# Elastic constant C11, density, transverse speed of sound and band gap in a set of crystals that contain phosphorus

Here are 12 crystals that contain phosphorus. The columns show elastic constant C11, density, transverse speed of sound and band gap. These are calculated values. The method is PBE, and the program is VASP. Volumes from PBE tend to be a little too large. Densities are then a little too low.

| crystal | structure | C11 (GPa) | density (g/cm³) | transverse speed of sound (km/s) | band gap (eV) |
|---|---|---|---|---|---|
| In5Sb2As2P | R3m | 65.0 | 5.237 | 1.76 | 0.0 |
| In4Sb3P | P-43m | 59.8 | 5.260 | 1.98 | 0.0 |
| In4SbAsP2 | R3m | 83.8 | 5.028 | 2.19 | 0.0 |
| Li3LaBiP | P3m1 | 93.4 | 5.239 | 2.37 | 0.2 |
| Mg4PCl5 | P-62m | 45.7 | 2.022 | 2.47 | 2.6 |
| Sr2PH | P4/mmm | 87.3 | 3.415 | 2.78 | 0.0 |
| Sc2PBr3 | P4/mmm | 120.3 | 3.887 | 2.86 | 0.0 |
| Ga5As4P | R3m | 127.0 | 4.876 | 2.95 | 0.4 |
| Al4Sb2AsP | P-42m | 92.6 | 3.656 | 3.08 | 0.6 |
| Ga7As2P5 | R3m | 143.7 | 4.347 | 3.32 | 1.0 |
| AlP | zinc blende | 125.7 | 2.307 | 4.52 | 1.6 |
| AlBP2 | P3m1 | 193.0 | 2.568 | 5.27 | 0.5 |

Compare the transverse speed of sound with the elastic constant C11. Crystals with a higher transverse speed of sound mostly have a higher elastic constant C11 too. This is a tendency, not a rule. Mg4PCl5 and In5Sb2As2P break this trend. Mg4PCl5 has the higher transverse speed of sound of the two, 2.47 km/s against 1.76 km/s. Yet its elastic constant C11 is lower: 45.7 GPa against 65.0 GPa. The top value of the elastic constant C11 belongs to AlBP2: 193.0 GPa. The bottom value belongs to Mg4PCl5: 45.7 GPa.